# Computed minimum optical phonon frequency, maximum zone-centre phonon frequency without LO shift, mean nearest-neighbour distance and density for crystals that contain aluminium

Listed here are the minimum optical phonon frequency, maximum zone-centre phonon frequency without LO shift, mean nearest-neighbour distance and density of 9 crystals that contain aluminium. Each value was computed with MACE-MPA-0 in MACE.

\begin{tabular}{lrrrrr}
\hline
crystal & structure & min. optical phonon at Γ (cm⁻¹) & max. phonon at Γ, no LO shift (cm⁻¹) & mean nearest-neighbour distance (Å) & density (g/cm³) \\
\hline
AlAgSnTe4 & I-4 & 39.65 & 280.54 & 2.71 & 5.22 \\
SrZrAl4Pd4 & P4mm & 52.45 & 360.80 & 2.62 & 6.32 \\
AlCuTe2 & P3m1 & 39.99 & 323.70 & 2.59 & 5.10 \\
Mn2AlGaGe2 & P4mm & 106.70 & 286.41 & 2.49 & 6.56 \\
Sc2AlBiO6 & Cm & 58.45 & 690.37 & 2.04 & 5.80 \\
HfAl2PbO6 & R32 & -219.78 & 750.39 & 2.00 & 8.19 \\
ScAl2BiO6 & R32 & -217.51 & 731.56 & 1.98 & 6.40 \\
SrTiAl2O6 & R32 & -349.64 & 797.43 & 1.91 & 4.56 \\
ScAl2InO6 & P2\_1/c & -100.06 & 755.68 & 1.85 & 4.59 \\
\hline
\end{tabular}

The minimum optical phonon frequency and the maximum zone-centre phonon frequency without LO shift tend to run opposite. A higher minimum optical phonon frequency usually comes with a lower maximum zone-centre phonon frequency without LO shift. This does not hold for Sc2AlBiO6 and AlAgSnTe4. Sc2AlBiO6 has the higher minimum optical phonon frequency of the two, 58.45 cm⁻¹ against 39.65 cm⁻¹. Its maximum zone-centre phonon frequency without LO shift of 690.37 cm⁻¹ is higher than the 280.54 cm⁻¹ of AlAgSnTe4. Crystals that contain oxygen, 5 of them, have a mean minimum optical phonon frequency of -165.71 cm⁻¹. The remaining ones have a mean of 59.70 cm⁻¹. The minimum optical phonon frequency ranges from -349.64 cm⁻¹ for SrTiAl2O6 to 106.70 cm⁻¹ for Mn2AlGaGe2. A negative entry in this table is an imaginary frequency. Such a frequency shows that this form of the structure is not stable.